# Table of shear modulus, density, transverse speed of sound and volume per atom for crystals of three elements

We calculate the shear modulus, density, transverse speed of sound and volume per atom of 12 crystals of three elements with SevenNet-l3i5, using SevenNet, and collect the results in the table below.

```json
[
  {"crystal": "TiNbMo2 (P2/m)", "shear modulus (GPa)": 29, "density (g/cm³)": 8.354, "transverse speed of sound (km/s)": 1.86, "volume per atom (Å³)": 16.531},
  {"crystal": "ZnPb3S4 (Pm-3m)", "shear modulus (GPa)": 28, "density (g/cm³)": 6.784, "transverse speed of sound (km/s)": 2.04, "volume per atom (Å³)": 24.945},
  {"crystal": "AlW4S8 (F-43m)", "shear modulus (GPa)": 32, "density (g/cm³)": 7.261, "transverse speed of sound (km/s)": 2.11, "volume per atom (Å³)": 17.922},
  {"crystal": "SnSiO4 (P2)", "shear modulus (GPa)": 17, "density (g/cm³)": 3.677, "transverse speed of sound (km/s)": 2.18, "volume per atom (Å³)": 15.866},
  {"crystal": "CoNiPd2 (Cm)", "shear modulus (GPa)": 59, "density (g/cm³)": 10.267, "transverse speed of sound (km/s)": 2.40, "volume per atom (Å³)": 13.362},
  {"crystal": "SrAlP (P4/nmm)", "shear modulus (GPa)": 20, "density (g/cm³)": 3.025, "transverse speed of sound (km/s)": 2.60, "volume per atom (Å³)": 26.636},
  {"crystal": "GaAlAs2 (P-4m2)", "shear modulus (GPa)": 30, "density (g/cm³)": 4.301, "transverse speed of sound (km/s)": 2.62, "volume per atom (Å³)": 23.796},
  {"crystal": "Ta2Al3Ni (P6_3/mmc)", "shear modulus (GPa)": 77, "density (g/cm³)": 9.393, "transverse speed of sound (km/s)": 2.86, "volume per atom (Å³)": 14.777},
  {"crystal": "VW2N3 (R32)", "shear modulus (GPa)": 122, "density (g/cm³)": 12.878, "transverse speed of sound (km/s)": 3.07, "volume per atom (Å³)": 9.899},
  {"crystal": "Hf3Ti5N8 (P-4m2)", "shear modulus (GPa)": 131, "density (g/cm³)": 8.765, "transverse speed of sound (km/s)": 3.86, "volume per atom (Å³)": 10.502},
  {"crystal": "CrMoN2 (P-3m1)", "shear modulus (GPa)": 117, "density (g/cm³)": 7.710, "transverse speed of sound (km/s)": 3.90, "volume per atom (Å³)": 9.474},
  {"crystal": "Zr3CN2 (C2/m)", "shear modulus (GPa)": 126, "density (g/cm³)": 6.882, "transverse speed of sound (km/s)": 4.27, "volume per atom (Å³)": 12.616}
]
```

The table places Zr3CN2 at one end of the transverse speed of sound range, with 4.27 km/s, and TiNbMo2 at the other, with 1.86 km/s. Most crystals that have a higher shear modulus also show a higher transverse speed of sound.

Compare TiNbMo2 with SnSiO4: TiNbMo2 has the higher shear modulus, 29 GPa against 17 GPa, while its transverse speed of sound of 1.86 km/s is lower than the 2.18 km/s of SnSiO4. A mean transverse speed of sound of 3.77 km/s holds for the 4 crystals that contain nitrogen, against 2.33 km/s for the remaining ones.